For 9 crystals of space group I-42d, the band gap and density were calculated with MS-PBEl in VASP 6.6.1, and the table gathers the results.

```
crystal  band gap (eV)  density (g/cm³)
LiGaSe2            2.5             4.05
Hf2GeN4            1.9             9.05
CuBSe2             1.7             5.69
MgGeAs2            1.0             4.06
GaAgSe2            0.5             5.51
GaCuSe2            0.3             5.45
AgInTe2            0.2             5.83
GaAuSe2            0.0             7.12
CdSnAs2            0.0             5.48
```

Knowing the band gap of a crystal here says little about its density. Across the table, densities run from 4.05 g/cm³ for LiGaSe2 to 9.05 g/cm³ for Hf2GeN4.